Crystals of four elements: maximum zone-centre phonon frequency without LO shift and density of states near the Fermi level

Calculated values of the maximum zone-centre phonon frequency without LO shift and density of states near the Fermi level are reported here for 20 crystals of four elements. All calculations used PBEsol as implemented in the unnamed plane-wave code.

| crystal | structure | max. phonon at Γ, no LO shift (cm⁻¹) | DOS within 0.2 eV of the Fermi level (states/eV per atom) |
|---|---|---|---|
| HgSn2Te2Se | I4/mmm | 141.59 | 0.30 |
| InAuPtSn | P3m1 | 185.24 | 0.42 |
| PtIrWMo | Pmm2 | 211.65 | 0.50 |
| NbAlRhRu | P4mm | 347.52 | 0.63 |
| Ti3NbSi3Ge | Pm | 398.25 | 0.58 |
| ZrTaMoSi6 | P2 | 411.98 | 0.29 |
| Ni2Ru2SiGe | P4mm | 413.97 | 1.14 |
| Ti2NbWSi4 | Pmm2 | 427.15 | 0.52 |
| Ta2Nb2VN5 | P-6m2 | 634.88 | 0.11 |
| AlSb3PN3 | P3m1 | 636.67 | 0.23 |
| Ti4V2CN | P-3m1 | 645.47 | 1.14 |
| Nb2W2CN | P4mm | 650.52 | 0.35 |
| NbAlMoC | P-6m2 | 656.47 | 0.42 |
| ZrTiVN3 | I4mm | 662.62 | 0.55 |
| TiTa2Nb2N5 | C2/m | 680.54 | 0.35 |
| TiVWC | P6_3mc | 696.35 | 1.07 |
| Ta2W2CN3 | P3m1 | 713.51 | 0.25 |
| KSrTi2O6 | P4/mmm | 729.77 | 0.45 |
| Ba2AlOsO6 | Fm-3m | 755.98 | 0.29 |
| Sr2HfTaO6 | P4/mmm | 792.70 | 0.22 |

Among the crystals listed, Sr2HfTaO6 has the highest maximum zone-centre phonon frequency without LO shift (792.70 cm⁻¹) and HgSn2Te2Se the lowest (141.59 cm⁻¹). No clear relation between maximum zone-centre phonon frequency without LO shift and density of states near the Fermi level is evident in this table. Ti4V2CN and NbAlMoC have nearly the same maximum zone-centre phonon frequency without LO shift (645.47 cm⁻¹ and 656.47 cm⁻¹) but clearly different values of density of states near the Fermi level (1.14 states/eV per atom and 0.42 states/eV per atom). For the 3 crystals that contain oxygen, the maximum zone-centre phonon frequency without LO shift averages 759.48 cm⁻¹. The remaining crystals average 500.85 cm⁻¹.